## Calculated minimum direct gaps of crystals that contain magnesium

For 18 crystals that contain magnesium, the minimum direct gaps were calculated with PBE0@PBE using GPAW, and the results are given below. The crystal structures used here had been relaxed beforehand with PBE. The column for the mean atomic mass is derived from the chemical formula of each crystal.

```
crystal       structure  minimum direct gap (eV)  mean atomic mass (u)
MgZnF4          P-42_1m                      8.4                 27.61
BaMgC2O6           R-3c                      7.3                 28.17
Mg3PbF8           Pm-3m                      7.1                 36.01
Mg2HfGeO6            R3                      6.5                 39.57
Mg5ZnO6            C2/m                      6.2                 23.57
MgCdW2O8             P2                      5.6                 52.70
KLaMgWO6          F-43m                      5.4                 48.21
KLaMgTeO6         F-43m                      4.8                 42.59
Mg2C2S3O3            C2                      4.7                 21.68
Mg2CdO3            Immm                      4.5                 34.84
Mg2In2O5           C2/m                      4.1                 39.80
Mg3Zn5O8             Pm                      4.0                 32.99
MgZn2O3            P3m1                      3.6                 33.84
MgZnCd2Se2S2       Fmm2                      2.8                 67.07
Mg2Zn2Te3Se        Pmm2                      2.8                 80.14
MgBeCd2Te4           Cm                      2.7                 96.07
MgCd2SnSe4         Pmm2                      2.7                 85.46
MgHgTeSe            R3m                      1.5                107.87
```

Crystals with a larger minimum direct gap tend to have a lower mean atomic mass. An exception to this tendency is MgCdW2O8: its minimum direct gap is larger than that of MgZn2O3 (5.6 eV against 3.6 eV), yet its mean atomic mass is higher (52.70 u against 33.84 u). Of all entries, MgZnF4 has the largest minimum direct gap, at 8.4 eV, and MgHgTeSe the smallest, at 1.5 eV.

Calculations of this kind do not show whether all of these crystals can be made. Some of them exist only on paper.